Calculated ionisation energy, electron affinity and band gap of films with (10-11) faces

The values in the table come from HSE06@PBE calculations in GPAW and give the ionisation energy, electron affinity and band gap of 10 films with (10-11) faces. Before these calculations, the crystal structures are relaxed with PBE.

```json
[
  {"crystal": "AlGaO3(10-11)", "crystal structure": "R-3", "film": "8.1 Å", "ionisation energy (eV)": 8.617, "electron affinity (eV)": 4.3, "band gap (eV)": 4.36},
  {"crystal": "CaZn2As2(10-11)", "crystal structure": "P-3m1", "film": "9.7 Å", "ionisation energy (eV)": 5.085, "electron affinity (eV)": 3.6, "band gap (eV)": 1.50},
  {"crystal": "In2O3(10-11)", "crystal structure": "R-3c", "film": "9.2 Å", "ionisation energy (eV)": 7.967, "electron affinity (eV)": 5.8, "band gap (eV)": 2.20},
  {"crystal": "Ga2O3(10-11)", "crystal structure": "R-3c", "film": "4.2 Å", "ionisation energy (eV)": 8.442, "electron affinity (eV)": 4.6, "band gap (eV)": 3.85},
  {"crystal": "C(10-11)", "crystal structure": "P6_3/mmc", "film": "12.5 Å, H-capped", "ionisation energy (eV)": 3.606, "electron affinity (eV)": 0.7, "band gap (eV)": 2.90},
  {"crystal": "In2S3(10-11)", "crystal structure": "R-3c", "film": "8.2 Å", "ionisation energy (eV)": 7.350, "electron affinity (eV)": 5.2, "band gap (eV)": 2.18},
  {"crystal": "Li6TeO6(10-11)", "crystal structure": "R-3", "film": "5.0 Å", "ionisation energy (eV)": 6.070, "electron affinity (eV)": 1.8, "band gap (eV)": 4.30},
  {"crystal": "LiNbO3(10-11)", "crystal structure": "R-3", "film": "17.3 Å", "ionisation energy (eV)": 8.597, "electron affinity (eV)": 3.0, "band gap (eV)": 5.59},
  {"crystal": "Rb2O(10-11)", "crystal structure": "R-3m", "film": "7.3 Å", "ionisation energy (eV)": 2.994, "electron affinity (eV)": 1.3, "band gap (eV)": 1.67},
  {"crystal": "ZnSnO3(10-11)", "crystal structure": "R-3", "film": "8.8 Å", "ionisation energy (eV)": 8.243, "electron affinity (eV)": 5.5, "band gap (eV)": 2.69}
]
```

The ionisation energy ranges from 2.994 eV for Rb2O(10-11) to 8.617 eV for AlGaO3(10-11). Where the band gap is larger, the ionisation energy is mostly higher too. The tendency does not hold for C(10-11) and In2S3(10-11). With 2.90 eV against 2.18 eV, C(10-11) has the larger band gap, yet its ionisation energy is lower: 3.606 eV against 7.350 eV. For the crystals that contain oxygen, 7 in number, the mean ionisation energy is 7.276 eV, while the remaining crystals average 5.347 eV. AlGaO3(10-11) and Li6TeO6(10-11) have nearly the same band gap, 4.36 eV and 4.30 eV, but their ionisation energy differs clearly: 8.617 eV against 6.070 eV.